Single layers: mean nearest-neighbour distance and band gap

The table below lists the mean nearest-neighbour distance and band gap of 8 single layers. All values were calculated with rVV10 in the unnamed plane-wave code.

| crystal | mean nearest-neighbour distance (Å) | band gap (eV) |
|---|---|---|
| Nb2PdSe2S4 | 2.46 | 0.000 |
| GePbTeSe2 | 2.80 | 0.000 |
| PtMoSeS3 | 2.42 | 0.325 |
| FeCl3 | 2.41 | 0.377 |
| BiSb7Se6S6 | 2.64 | 0.727 |
| GeSnSe2 | 2.66 | 1.077 |
| PtSe2 | 2.56 | 1.233 |
| ZrTiP2Cl2 | 2.51 | 1.661 |

Among these crystals, the mean nearest-neighbour distance is largest for GePbTeSe2 (2.80 Å) and smallest for FeCl3 (2.41 Å). The mean nearest-neighbour distance and the band gap do not seem to be related in any clear way for these crystals.